The table below gives the distance to the site's neighbours, change in volume per atom and substitution energy for 8 arsenic-doped crystals, all of them calculated with PET-MAD-S 1.6 in UPET.

| crystal | crystal structure | defect | mean distance to neighbours (Å) | change in volume (%) | substitution energy (eV) |
|---|---|---|---|---|---|
| Si4GeC2 | R3m | As-doped, cell of 42 atoms | 2.31 | 0.4 | −0.041 |
| Si8Ge3C5 | P-4 | As-doped, cell of 32 atoms | 2.32 | −0.3 | −0.492 |
| Si7Ge | Pm | As-doped, cell of 32 atoms | 2.44 | 0.2 | 0.067 |
| Ga3SbP2 | P3m1 | As-doped, cell of 36 atoms | 2.47 | 0.7 | 0.092 |
| Mo3Si | Pm-3n | As-doped, cell of 32 atoms | 2.76 | 0.4 | 0.877 |
| Hf2Ge | I4/mcm | As-doped, cell of 24 atoms | 2.79 | −0.1 | −0.362 |
| In3Au2Sn | R3m | As-doped, cell of 24 atoms | 2.84 | −0.9 | 0.413 |
| LaSi | Pnma | As-doped, cell of 32 atoms | 2.86 | 0.5 | −0.862 |

Knowing the change in volume per atom of a crystal here gives no clear indication of its substitution energy. The calculated change in volume per atom is smallest for As-doped In3Au2Sn, with −0.9 %, and largest for As-doped Ga3SbP2, with 0.7 %.